Using UPET, the volume per atom and lattice parameter b of the 9 crystals of space group F222 collected in this table were computed with PET-MAD-S 1.6.

```
crystal      volume per atom (Å³)  b (Å)
SnPb                       30.146   8.53
GaIn3Te2Se2                29.858  11.50
Sc2Ta2GaAs                 17.863   8.88
ZrNbGe4                    17.109   8.83
SrYIr4C4                   14.370   9.43
TiMoSi2Ge2                 14.362   8.35
TiTaSi4                    14.093   8.27
NbWSi4                     13.840   8.16
NbNiSi4                    13.445   8.01
```

Across the table, the volume per atom ranges from 13.445 Å³ for NbNiSi4 to 30.146 Å³ for SnPb. Crystals with a larger lattice parameter b tend to have a larger volume per atom as well. An exception is SrYIr4C4: its lattice parameter b (9.43 Å) is larger than that of SnPb (8.53 Å), yet its volume per atom, 14.370 Å³, is smaller than that of SnPb (30.146 Å³). On average, crystals that contain silicon (4 of them) show a volume per atom of 13.935 Å³, and the others one of 21.869 Å³.